What we had here were 9 crystals of space group Imm2, and for each of them we calculated the effective electron mass, mean nearest-neighbour distance and band gap with r2SCAN+rVV10, using VASP 6.6.1.

| crystal | electron mass (mₑ) | mean nearest-neighbour distance (Å) | band gap (eV) |
|---|---|---|---|
| LaLuAl2O6 | 0.8 | 1.9717 | 4.918 |
| AlGaTeS2 | 0.4 | 2.3384 | 2.332 |
| As3N5 | 0.3 | 1.8112 | 1.623 |
| YScInN3 | 0.4 | 2.2981 | 1.593 |
| YScGaN3 | 0.4 | 2.1987 | 1.330 |
| Al2GaSb3 | 0.2 | 2.6577 | 1.037 |
| Cd3Te2Se | 0.1 | 2.7090 | 0.976 |
| WMo3Se2S6 | 0.6 | 2.4242 | 0.815 |
| Mo2Te3S | 0.6 | 2.6172 | 0.655 |

Crystals whose band gap was larger usually had a mean nearest-neighbour distance that was smaller, with some exceptions. An exception we marked was AlGaTeS2. Its band gap of 2.332 eV was larger than the 1.330 eV of YScGaN3, but its mean nearest-neighbour distance of 2.3384 Å came out larger than the 2.1987 Å of YScGaN3. Al2GaSb3 and WMo3Se2S6 broke the pattern too: Al2GaSb3 had the larger band gap, 1.037 eV against 0.815 eV, yet its mean nearest-neighbour distance was larger, 2.6577 Å against 2.4242 Å.